# Effective hole mass, isotopically pure lattice thermal conductivity at 300 K and lattice parameter a for a set of crystals of space group P3m1 that contain sulfur

The table below lists the effective hole mass, isotopically pure lattice thermal conductivity at 300 K and lattice parameter a of 8 crystals of space group P3m1 that contain sulfur, all calculated with PBEsol in VASP.

| crystal | hole mass (mₑ) | lattice thermal conductivity at 300 K, single isotopes (W/(m K)) | a (Å) |
|---|---|---|---|
| CuSbS2 | 0.419 | 2 | 3.86 |
| Zn5HgSe2S4 | 0.367 | 3 | 3.91 |
| MgBeCdS3 | 0.519 | 6 | 3.82 |
| Zn4Te2SeS | 0.219 | 8 | 4.09 |
| Zn5CdSe2S4 | 0.334 | 9 | 3.90 |
| MgCdS2 | 0.496 | 13 | 4.08 |
| MgZn2SeS2 | 0.337 | 14 | 3.92 |
| MgZn3S4 | 0.472 | 18 | 3.83 |

In this table the lattice parameter a and the isotopically pure lattice thermal conductivity at 300 K show no clear relation to each other. The isotopically pure lattice thermal conductivity at 300 K spans from 2 W/(m K) for CuSbS2 up to 18 W/(m K) for MgZn3S4.